**Calculated maximum gap near the Fermi level and substitution energy for indium-doped crystals**

Here we have 10 indium-doped crystals, and for each one the maximum gap near the Fermi level and substitution energy were calculated with PBE, using SIESTA 5.4.2.

| crystal | crystal structure | defect | max. gap near the Fermi level (eV) | substitution energy (eV) |
|---|---|---|---|---|
| Mg2CdAsP | P3m1 | In-doped, cell of 30 atoms | 0.5 | 0.57 |
| SiC | I-4m2 | In-doped, −1.2% biaxial strain in the (001) plane, cell of 32 atoms | 1.1 | 4.64 |
| Zn3CdO4 | Cm | In-doped, cell of 32 atoms | 0.3 | 0.40 |
| MgSnAs2 | I-42d | In-doped, cell of 32 atoms | 0.5 | 0.46 |
| ZnTe | zinc blende | In-doped, cell of 32 atoms | 1.0 | 0.90 |
| GaAl3N4 | Pmc2_1 | In-doped, cell of 32 atoms | 3.0 | 3.61 |
| ZnCdSeS | P3m1 | In-doped, cell of 32 atoms | 0.9 | 0.80 |
| CdAl2O4 | spinel | In-doped, cell of 28 atoms | 2.3 | 0.96 |
| CoCl2 | I-42d | In-doped, cell of 30 atoms | 0.6 | -0.61 |
| SiGeO4 | I-4 | In-doped, cell of 30 atoms | 3.9 | 6.50 |

Looking across the table, a larger maximum gap near the Fermi level tends to come with a higher substitution energy. Compare In-doped CoCl2 with In-doped Mg2CdAsP. The maximum gap near the Fermi level is larger for In-doped CoCl2 (0.6 eV against 0.5 eV), but the substitution energy of In-doped CoCl2 is lower (-0.61 eV against 0.57 eV). If you split the table, the 3 crystals that contain oxygen come to a mean maximum gap near the Fermi level of 2.2 eV, and the rest to 1.1 eV. All the defects are neutral, with energies taken for atoms exchanged with the pure elements.